**Band gap and density of crystals of space group Ima2**

Each of the 7 crystals of space group Ima2 below appears with its band gap and density. The values come from calculations with PBE in CP2K.

| crystal | band gap (eV) | density (g/cm³) |
|---|---|---|
| Ga2AsP | 0.669 | 4.540 |
| GaBSO2 | 1.161 | 3.416 |
| SnSiO4 | 2.252 | 2.438 |
| GaAlSb2 | 0.210 | 4.646 |
| HfGeO4 | 3.825 | 3.237 |
| SiGeO4 | 3.772 | 2.174 |
| HfWSi | 0.000 | 13.182 |

On the whole, the density falls as the band gap rises: where the band gap is larger, the density is mostly lower. Compare HfGeO4 with SnSiO4: the band gap of HfGeO4, 3.825 eV, exceeds that of SnSiO4, 2.252 eV, yet the density of HfGeO4, 3.237 g/cm³, is higher than the 2.438 g/cm³ of SnSiO4. SiGeO4 has the lowest density of the set and HfWSi the highest, with 2.174 g/cm³ and 13.182 g/cm³. Of the crystals in the table, 4 contain oxygen. Their mean density is 2.816 g/cm³, against 7.456 g/cm³ for the remainder. Calculations with PBE usually yield slightly too large volumes and, as a result, slightly too low densities.